Results for crystals that contain oxygen: mean nearest-neighbour distance, density and formation energy

Calculated with MACE-MPA-0 in MACE, the mean nearest-neighbour distance, density and formation energy of 8 crystals that contain oxygen are collected in the table below. The column for mean atomic mass is derived from the formula alone.

```
crystal,mean nearest-neighbour distance (Å),density (g/cm³),formation energy (eV/atom),mean atomic mass (u)
Ba3In2Te3O3 (Imm2),2.56,5.347,-1.4866,97.49
Hf3SnO8 (I-42m),2.05,9.460,-3.1773,65.18
AlGa2In3Cu6O12 (P-31m),1.92,5.895,-1.4339,45.17
YAl4In3O12 (R3),1.99,5.506,-2.5771,36.66
GeO2 (P6_3/mmc),1.73,2.712,-1.6858,34.88
Mg4ZnCdO6 (P1),2.00,3.994,-2.2865,30.92
Sc3GaO6 (Cm),2.01,4.196,-3.1892,30.06
MgSO4 (Cmcm),1.57,2.901,-2.1269,20.06
```

Density and mean atomic mass tend to rise together here: a higher mean atomic mass mostly comes with a higher density. One exception is Ba3In2Te3O3: its mean atomic mass is higher than that of AlGa2In3Cu6O12 (97.49 u against 45.17 u), yet its density is lower (5.347 g/cm³ against 5.895 g/cm³). More room per atom explains why Ba3In2Te3O3 is less dense than AlGa2In3Cu6O12 even with heavier atoms. Its volume per atom is 30.275 Å³, compared with 12.724 Å³ for AlGa2In3Cu6O12, and density is mean atomic mass divided by volume per atom. The comparison of GeO2 with Sc3GaO6 gives one more exception. Here GeO2 shows the higher mean atomic mass, 34.88 u against 30.06 u, whereas its density of 2.712 g/cm³ is lower than the value of 4.196 g/cm³ for Sc3GaO6. Comparing GeO2 and Sc3GaO6, the heavier atoms of GeO2 would raise its density, but they take up more room (21.357 Å³ against 11.895 Å³ per atom). As density is the mean atomic mass over the volume per atom, this makes GeO2 the less dense of the two. With 9.460 g/cm³, Hf3SnO8 has the highest density listed, while GeO2 has the lowest at 2.712 g/cm³.